We start from a table of 15 crystals that contain phosphorus. The columns give the minimum direct gaps, which were obtained from mBJ calculations run in VASP. Before these calculations, the crystal structures had been relaxed with PBEsol. The mean atomic mass listed here follows from the formula and does not depend on the calculations.

```
crystal            mean atomic mass (u)  minimum direct gap (eV)
LiPO3 (R-3c)                         17                    6.784
BP (wurtzite)                        21                    3.587
Si2As3PO14 (P1)                      27                    4.529
GaPO4 (C222_1)                       27                    7.641
CsInP2S6 (Imm2)                      50                    1.927
GaP (wurtzite)                       50                    2.298
BiPO4 (Cmcm)                         51                    5.465
Ga2AsP (P-4m2)                       61                    2.106
AlGa3As3P (Pm)                       61                    1.838
MgCdSn2P4 (I-4)                      62                    1.704
Pb2P2S7 (C2)                         64                    2.734
AlIn2AsP2 (I-4m2)                    66                    1.778
InP (zinc blende)                    73                    1.619
In5SbP4 (I-4)                        82                    1.272
GaTlAsP (Pmm2)                       95                    0.243
```

Reading down the minimum direct gap column, GaPO4 has the largest value at 7.641 eV, and GaTlAsP has the smallest at 0.243 eV. Now compare minimum direct gap with mean atomic mass. On the whole, the crystals with a larger minimum direct gap are the ones whose mean atomic mass is lower. A departure from this is found for Pb2P2S7 and CsInP2S6. Although the minimum direct gap of Pb2P2S7 is larger (2.734 eV versus 1.927 eV), its mean atomic mass is higher (64 u versus 50 u).

Keep in mind that some of these crystals exist only on paper, and calculations of this kind cannot tell us whether all of them can be made.